### Table of band gaps for crystals that contain zirconium

Calculations with LAK in VASP gave the band gaps of 11 crystals that contain zirconium, which the table reports. The structures used here come from a prior relaxation with PBE+D3(BJ). The mean atomic mass requires no calculation. It is fixed by the formula.

\begin{tabular}{lrr}
\hline
crystal & mean atomic mass (u) & band gap (eV) \\
\hline
ZrSnN2Cl2 (C2/m) & 51.5 & 1.875 \\
ZrS2 (P6\_3mc) & 51.8 & 1.291 \\
ZrSeS (P3m1) & 67.4 & 0.860 \\
ZrHf2SeS5 (P3m1) & 76.4 & 0.830 \\
ZrHf3Se5S3 (P3m1) & 93.1 & 0.598 \\
ZrSnSeS3 (P3m1) & 64.2 & 0.431 \\
ZrReTeS3 (P3m1) & 83.5 & 0.000 \\
Zr2Te3Se (P3m1) & 107.4 & 0.000 \\
ZrNb2WSe8 (Imm2) & 91.1 & 0.000 \\
ZrPt4Se10 (P-3m1) & 110.8 & 0.000 \\
ZrSnSe2S2 (Pm) & 72.0 & 0.000 \\
\hline
\end{tabular}

Ordering the crystals by band gap shows that the mean atomic mass is generally lower where the band gap is larger. The tendency does not hold for ZrHf3Se5S3 compared with ZrSnSe2S2. Although the band gap of ZrHf3Se5S3 is larger, at 0.598 eV against 0.000 eV, its mean atomic mass of 93.1 u is higher than the 72.0 u of ZrSnSe2S2. Splitting the table gives 8 crystals that contain selenium, with a mean band gap of 0.340 eV. The other crystals average 1.055 eV.